Using UPET with PET-MAD-S 1.6+D3(BJ), we calculated the volume per atom, minimum optical phonon frequency, maximum zone-centre phonon frequency without LO shift and formation energy for 14 crystals of four elements. The table shows what came out.

```json
[
  {"crystal": "Li2MgHgF6", "structure": "P4/mmm", "volume per atom (Å³)": 15.138, "min. optical phonon at Γ (cm⁻¹)": -266, "max. phonon at Γ, no LO shift (cm⁻¹)": 631.69, "formation energy (eV/atom)": -2.51},
  {"crystal": "Al2B4SbN5", "structure": "Amm2", "volume per atom (Å³)": 13.271, "min. optical phonon at Γ (cm⁻¹)": -217, "max. phonon at Γ, no LO shift (cm⁻¹)": 1650.35, "formation energy (eV/atom)": -0.19},
  {"crystal": "YSc2Ga2N5", "structure": "Imm2", "volume per atom (Å³)": 11.269, "min. optical phonon at Γ (cm⁻¹)": -123, "max. phonon at Γ, no LO shift (cm⁻¹)": 697.52, "formation energy (eV/atom)": -1.33},
  {"crystal": "In8Te2Se3S3", "structure": "P3m1", "volume per atom (Å³)": 29.636, "min. optical phonon at Γ (cm⁻¹)": 11, "max. phonon at Γ, no LO shift (cm⁻¹)": 265.61, "formation energy (eV/atom)": -0.63},
  {"crystal": "Hg6Te4SeS", "structure": "C222", "volume per atom (Å³)": 32.266, "min. optical phonon at Γ (cm⁻¹)": 15, "max. phonon at Γ, no LO shift (cm⁻¹)": 226.31, "formation energy (eV/atom)": -0.20},
  {"crystal": "AsPI4N2", "structure": "Cm", "volume per atom (Å³)": 34.325, "min. optical phonon at Γ (cm⁻¹)": 15, "max. phonon at Γ, no LO shift (cm⁻¹)": 1091.33, "formation energy (eV/atom)": -0.12},
  {"crystal": "SnPbBiP", "structure": "R3m", "volume per atom (Å³)": 37.305, "min. optical phonon at Γ (cm⁻¹)": 26, "max. phonon at Γ, no LO shift (cm⁻¹)": 351.15, "formation energy (eV/atom)": 0.09},
  {"crystal": "Ga3In2SbAs4", "structure": "I-4m2", "volume per atom (Å³)": 25.725, "min. optical phonon at Γ (cm⁻¹)": 34, "max. phonon at Γ, no LO shift (cm⁻¹)": 261.64, "formation energy (eV/atom)": -0.34},
  {"crystal": "Ti2BrN2Cl", "structure": "Pmm2", "volume per atom (Å³)": 17.391, "min. optical phonon at Γ (cm⁻¹)": 51, "max. phonon at Γ, no LO shift (cm⁻¹)": 645.23, "formation energy (eV/atom)": -1.80},
  {"crystal": "Ga6SbAsP4", "structure": "Pm", "volume per atom (Å³)": 21.590, "min. optical phonon at Γ (cm⁻¹)": 53, "max. phonon at Γ, no LO shift (cm⁻¹)": 372.07, "formation energy (eV/atom)": -0.42},
  {"crystal": "LiBiNF", "structure": "R3m", "volume per atom (Å³)": 14.189, "min. optical phonon at Γ (cm⁻¹)": 64, "max. phonon at Γ, no LO shift (cm⁻¹)": 524.68, "formation energy (eV/atom)": -1.11},
  {"crystal": "WMoTe2S2", "structure": "Cm", "volume per atom (Å³)": 21.287, "min. optical phonon at Γ (cm⁻¹)": 88, "max. phonon at Γ, no LO shift (cm⁻¹)": 390.21, "formation energy (eV/atom)": -0.55},
  {"crystal": "Sc2In2N3F3", "structure": "C2", "volume per atom (Å³)": 13.468, "min. optical phonon at Γ (cm⁻¹)": 113, "max. phonon at Γ, no LO shift (cm⁻¹)": 675.48, "formation energy (eV/atom)": -2.03},
  {"crystal": "SiBPN4", "structure": "R3", "volume per atom (Å³)": 11.650, "min. optical phonon at Γ (cm⁻¹)": 193, "max. phonon at Γ, no LO shift (cm⁻¹)": 1396.57, "formation energy (eV/atom)": -1.01}
]
```

Crystals with a larger volume per atom mostly have a lower maximum zone-centre phonon frequency without LO shift. Not every pair fits. AsPI4N2 has a volume per atom of 34.325 Å³ and LiBiNF one of 14.189 Å³, so the volume per atom of AsPI4N2 is larger, but the maximum zone-centre phonon frequency without LO shift of AsPI4N2 is higher: 1091.33 cm⁻¹, compared with 524.68 cm⁻¹ for LiBiNF.

Negative values in the phonon table should be read as imaginary frequencies, and any imaginary frequency tells us the structure is not stable in the form given here. Whether all of these crystals can be made is not something these calculations can answer, and some of them have so far only been described on paper.